Crystals of the Cu3Au type: mean nearest-neighbour distance and maximum atomic spin moment

We now look at 10 crystals of the Cu3Au type. Their mean nearest-neighbour distance and maximum atomic spin moment, as given below, come from AM05 calculations carried out in VASP.

\begin{tabular}{lrr}
\hline
crystal & mean nearest-neighbour distance (Å) & max. spin moment of an atom (μB) \\
\hline
YNi3 & 2.68 & 0.194 \\
Ti3Mn & 2.78 & 2.195 \\
GaNi3 & 2.49 & 0.263 \\
TiCo3 & 2.50 & 0.871 \\
CoPt3 & 2.70 & 1.857 \\
MnNi3 & 2.47 & 3.026 \\
Ni3Pt & 2.54 & 0.666 \\
FeNi3 & 2.46 & 2.816 \\
NiPt3 & 2.70 & 0.702 \\
V3Zn & 2.64 & 0.106 \\
\hline
\end{tabular}

If we compare the mean nearest-neighbour distance with the maximum atomic spin moment, no consistent pattern appears for these crystals. The largest mean nearest-neighbour distance in the table belongs to Ti3Mn (2.78 Å). The smallest mean nearest-neighbour distance belongs to FeNi3 (2.46 Å).